Below are the density and mean nearest-neighbour distance of 16 crystals of three elements. The values come from PET-MAD-S 1.6 calculations done in UPET 0.3.1, not from measurement. The mean atomic mass is not a result of the calculations. It follows directly from the formula.

\begin{tabular}{lrrr}
\hline
crystal & mean atomic mass (u) & density (g/cm³) & mean nearest-neighbour distance (Å) \\
\hline
NbWMo2 (Heusler) & 117.2 & 11.952 & 2.77 \\
TiTaRe2 (Heusler) & 150.3 & 15.857 & 2.73 \\
AlCuAu2 (I-4m2) & 121.1 & 13.201 & 2.71 \\
BaRu2As2 (I4/mmm) & 97.9 & 7.565 & 2.63 \\
LiNbSe3 (C2/m) & 67.4 & 4.927 & 2.60 \\
Na3VSe4 (I-43m) & 54.5 & 3.679 & 2.56 \\
KTaS3 (R3m) & 63.2 & 4.551 & 2.51 \\
GaAl3As4 (R3m) & 56.3 & 4.084 & 2.46 \\
CdPtAs2 (R3m) & 114.3 & 7.783 & 2.45 \\
ScAuO2 (P6\_3/mmc) & 68.5 & 8.203 & 2.07 \\
Zr3Ge3N8 (R-3m) & 43.1 & 6.069 & 2.05 \\
ZnSn2H6 (I4/mmm) & 34.3 & 5.221 & 2.03 \\
BaGa2H2 (P-3m1) & 55.8 & 5.288 & 1.87 \\
HfTiO4 (I4\_1/amd) & 48.4 & 6.615 & 1.85 \\
Hf3Si3N8 (C2) & 52.3 & 7.457 & 1.79 \\
PdSnH6 (R-3) & 28.9 & 4.194 & 1.72 \\
\hline
\end{tabular}

TiTaRe2 has the highest density in the table, 15.857 g/cm³, and Na3VSe4 the lowest, 3.679 g/cm³. In most cases, the crystal with the higher density also has the higher mean atomic mass. Against the tendency, the mean atomic mass of Zr3Ge3N8 is lower than that of GaAl3As4 (43.1 u against 56.3 u), even though Zr3Ge3N8 has the higher density (6.069 g/cm³ against 4.084 g/cm³). Density is the mean atomic mass divided by the volume per atom. The atoms of GaAl3As4 are heavier than those of Zr3Ge3N8, yet GaAl3As4 is less dense, because its volume per atom of 22.9 Å³ is larger than the 11.8 Å³ of Zr3Ge3N8. Likewise, HfTiO4 has a higher density than KTaS3, at 6.615 g/cm³ compared with 4.551 g/cm³, and still its mean atomic mass is lower, with 48.4 u for HfTiO4 against 63.2 u for KTaS3. KTaS3 is less dense than HfTiO4 even though its atoms are heavier. The reason is that they take up more room, with a volume per atom of 23.1 Å³ against 12.1 Å³, and density is the mean atomic mass divided by the volume per atom.